The effective electron mass and volume per atom of 13 crystals of four elements were calculated with PBE+D3(BJ) in CP2K and are listed below. The mean atomic mass follows directly from the formula and was not calculated.

```
crystal,structure,electron mass (mₑ),mean atomic mass (u),volume per atom (Å³)
ZnPbTeSe,R3m,0.28,120,34.0
K4AgAuBi2,C2/m,0.27,110,34.2
ZnCdTeSe,P-4m2,0.06,96,28.6
LuAgNF,R3m,0.42,79,15.2
ZnCd2HgS4,P3m1,0.09,77,24.1
GaInSeS,P-6m2,0.11,74,25.4
SrCuBiO3,Cmcm,0.79,68,15.1
Cs2NaAlCl6,Fm-3m,0.44,53,27.4
CuSbCl2F2,Pmn2_1,0.70,49,17.6
Zn2GeSnN4,Pc,0.11,47,12.7
K2ZnCdO3,P2_1,0.23,43,16.8
K4Zn3CdO6,P1,0.24,40,16.0
MgZnH4O4,C2/m,0.37,16,8.2
```

Volume per atom and effective electron mass appear unrelated in these data. LuAgNF and SrCuBiO3 have nearly the same volume per atom (15.2 Å³ and 15.1 Å³) but clearly different effective electron masses: 0.42 mₑ and 0.79 mₑ. Whether each of these crystals can actually be made is not established by the calculations, and some are known only on paper.